For 15 crystals of space group R3c, mean nearest-neighbour distance and density were computed using PET-OMat-S in UPET, and the results are collected below. No calculation lies behind the mean atomic mass. It is fixed by the composition in the formula.

| crystal | mean atomic mass (u) | mean nearest-neighbour distance (Å) | density (g/cm³) |
|---|---|---|---|
| LiSbS3 | 45.0 | 2.51 | 3.60 |
| Ag3AsS3 | 70.7 | 2.37 | 5.16 |
| SnPbO3 | 74.8 | 2.18 | 8.75 |
| MnTlO3 | 61.5 | 2.08 | 8.31 |
| MnPtO3 | 59.6 | 2.07 | 8.60 |
| CoSnO3 | 45.1 | 2.06 | 6.43 |
| CrInO3 | 43.0 | 2.05 | 6.18 |
| ZnSnO3 | 46.4 | 2.03 | 6.56 |
| CrRuO3 | 40.2 | 2.02 | 6.29 |
| TiIrO3 | 57.6 | 2.01 | 8.71 |
| CrFeO3 | 31.2 | 1.99 | 4.96 |
| ScGaO3 | 32.5 | 1.98 | 4.91 |
| TiMnO3 | 30.2 | 1.92 | 4.50 |
| TiNiO3 | 30.9 | 1.90 | 4.94 |
| AlGaO3 | 28.9 | 1.90 | 5.12 |

Sorting by mean atomic mass puts the crystals roughly, but not strictly, in order of rising mean nearest-neighbour distance. Not every pair fits. MnPtO3 has 59.6 u for the mean atomic mass and LiSbS3 has 45.0 u, but the mean nearest-neighbour distance of MnPtO3 (2.07 Å) is smaller than that of LiSbS3 (2.51 Å).